Worked example: surface energy and minimum direct gap of films with (100) faces

Let us work through a set of 17 films with (100) faces. Their surface energy and minimum direct gap were calculated with GPAW 26.7.0 at the PBE level and are listed below.

| crystal | crystal structure | film | surface energy (J/m²) | minimum direct gap (eV) |
|---|---|---|---|---|
| Si2SnC3(100) | Imm2 | 6.5 Å | 2.271 | 0.8 |
| ZrTiO4(100) | C2/m | 5.2 Å | 0.862 | 3.1 |
| SrBiBrO2(100) | Cmcm | 8.8 Å | 0.813 | 1.3 |
| HfTiO4(100) | Pmma | 5.9 Å | 0.810 | 2.6 |
| TiS2(100) | Pca2_1 | 12.2 Å | 0.709 | 0.8 |
| YClO(100) | P4/nmm | 7.8 Å | 0.634 | 4.7 |
| TiO2(100) | rutile | 9.3 Å | 0.597 | 2.4 |
| LiP5(100) | Pna2_1 | 10.5 Å | 0.589 | 0.7 |
| LiBeAs(100) | P4/nmm | 11.3 Å | 0.566 | 1.6 |
| AlGa2SbAs2(100) | Imm2 | 8.4 Å | 0.540 | 0.7 |
| AlGa2Sb2As(100) | Imm2 | 8.6 Å | 0.503 | 0.5 |
| Na4ZrCO6(100) | C2 | 14.0 Å | 0.456 | 3.1 |
| In5SbAs2P2(100) | Imm2 | 4.4 Å | 0.372 | 1.6 |
| NbSi2BiO8(100) | I-4m2 | 10.3 Å | 0.344 | 1.7 |
| Ge4Se5S3(100) | C2 | 15.3 Å | 0.282 | 1.4 |
| TlBiSeS(100) | C2/m | 22.6 Å | 0.129 | 0.6 |
| CO2(100) | P4_12_12 | 4.1 Å | -1.065 | 4.8 |

In this set of crystals, knowing the surface energy tells us little about the minimum direct gap. Of all the crystals listed, Si2SnC3(100) has the highest surface energy, 2.271 J/m², while CO2(100) has the lowest, -1.065 J/m².